### Calculated formation energy and Debye temperature of crystals that contain cobalt

The table lists the formation energy and Debye temperature of 14 crystals that contain cobalt, calculated with PET-OMat-S in UPET 0.3.1.

```
crystal               formation energy (eV/atom)  elastic Debye temperature (K)
Co2PtRh (Cmmm)                           -0.0118                         384.65
Co2PdIrSi4 (Pm)                          -0.5673                         438.69
GaCo (CsCl type)                         -0.2691                         374.26
NbAlCo2 (P4/mmm)                         -0.3487                         469.03
Nb2MnCo3 (P6_3/mmc)                      -0.1859                         471.68
CoCuAg2 (Pmm2)                            0.3203                         249.14
ZrCoP (half-Heusler)                     -0.9986                         486.36
La2Co2I (P-6m2)                          -0.6572                         215.51
MnCo6 (P-3m1)                             0.0235                         496.28
Fe2Co3Cu3 (P-4m2)                         0.0954                         417.15
Co3IrW2 (R-3m)                            0.0181                         391.49
CoNiCuPt (Pmmm)                          -0.0039                         348.13
MnFe4Co3Pt2 (Pm)                         -0.1033                         353.84
CoPd5Si2Ge (Amm2)                        -0.5537                         308.18
```

With 0.3203 eV/atom, the formation energy of CoCuAg2 is the highest in the set. With -0.9986 eV/atom, that of ZrCoP is the lowest. No clear relation between the Debye temperature and the formation energy is apparent in this table.